For 9 crystals of two elements, the elastic constant C12, Fermi velocity and elastic constant C33 were calculated with r2SCAN in the unnamed plane-wave code and are given in the table.

```
crystal           C12 (GPa)  mean Fermi velocity (×10⁵ m/s)  C33 (GPa)
AuPb (NiAs type)         62                          12.219     118.07
SiSn (NiAs type)         42                          10.874     120.37
AlPd (R-3m)             113                          10.115     333.44
IrRu (P4/mmm)           128                           7.128     601.89
IrPb (NiAs type)        111                           6.843     243.24
ZrN (NiAs type)         148                           6.317     547.07
VSi2 (I4/mmm)           176                           5.409     441.91
LaAg2 (P6/mmm)           76                           4.519      50.88
TiCu (P4/mmm)           152                           3.768     194.13
```

The highest Fermi velocity in the table belongs to AuPb (12.219 ×10⁵ m/s), the lowest to TiCu (3.768 ×10⁵ m/s). Where the Fermi velocity is higher, the elastic constant C12 is mostly lower. Compare IrRu with LaAg2: Fermi velocity 7.128 ×10⁵ m/s against 4.519 ×10⁵ m/s, elastic constant C12 128 GPa against 76 GPa. The Fermi velocity of IrRu is higher, yet its elastic constant C12 is higher.